Calculations with CHGNet 0.3.0+D3(BJ) in the chgnet package gave the density and mean nearest-neighbour distance shown below for 9 crystals that contain germanium. Mean atomic mass is derived from the formula, not from the calculations.

| crystal | structure | density (g/cm³) | mean atomic mass (u) | mean nearest-neighbour distance (Å) |
|---|---|---|---|---|
| GeBr4 | P2_1/c | 3.91 | 78.45 | 2.3026 |
| GeSnO4 | Cmmm | 6.45 | 42.56 | 1.9407 |
| TiGeO4 | P-42_1m | 5.08 | 30.75 | 1.9120 |
| GeO2 | I4_1/amd | 5.44 | 34.88 | 1.8787 |
| Si2GeN4 | P2_1/m | 3.96 | 26.40 | 1.7503 |
| GeO2 | P6_3/mmc | 2.76 | 34.88 | 1.7227 |
| SiGeO4 | Pc | 3.17 | 27.45 | 1.6716 |
| Si2GeO6 | C2 | 3.17 | 24.98 | 1.6411 |
| SiGeO4 | P6_3 | 2.78 | 27.45 | 1.6402 |

Sorting by mean atomic mass shows a tendency: a higher mean atomic mass is usually paired with a larger mean nearest-neighbour distance. One exception is GeO2 (P6_3/mmc) against TiGeO4: GeO2 (P6_3/mmc) has the higher mean atomic mass (34.88 u against 30.75 u), yet its mean nearest-neighbour distance is smaller (1.7227 Å against 1.9120 Å). The extremes of mean nearest-neighbour distance are 2.3026 Å for GeBr4 and 1.6402 Å for SiGeO4 (P6_3).